**Crystals that contain titanium: mean nearest-neighbour distance and density**

Below are 14 crystals that contain titanium with their mean nearest-neighbour distance and density. The values come from CHGNet 0.3.0 calculations run in the chgnet package. No calculation lies behind the mean atomic mass. It follows directly from the formula.

| crystal | structure | mean nearest-neighbour distance (Å) | density (g/cm³) | mean atomic mass (u) |
|---|---|---|---|---|
| Ti3V2Si3 | P6_3/mcm | 2.54 | 4.7 | 41 |
| TiTa2C3 | P-3m1 | 2.21 | 11.3 | 74 |
| Sr2HfTiO6 | I4/m | 2.12 | 6.3 | 50 |
| Ti3O | P312 | 2.10 | 4.8 | 40 |
| Li2TiCoO4 | C2/m | 2.03 | 4.1 | 23 |
| TiAlN2 | P4/nmm | 2.01 | 4.7 | 26 |
| ZrTiO4 | Pmma | 2.00 | 4.2 | 34 |
| TiAl2BiO6 | R3 | 1.96 | 6.3 | 41 |
| TiVO4 | I-4m2 | 1.94 | 3.9 | 27 |
| Ti2CoNiO6 | R3 | 1.92 | 4.9 | 31 |
| TiV2WO8 | Pm | 1.92 | 5.8 | 38 |
| Hf2TiVO8 | Cm | 1.91 | 6.0 | 49 |
| Hf2TiGeO8 | P-42m | 1.90 | 8.0 | 50 |
| TiO2 | C2/m | 1.87 | 3.6 | 27 |

Knowing the mean atomic mass of a crystal here says little about its mean nearest-neighbour distance.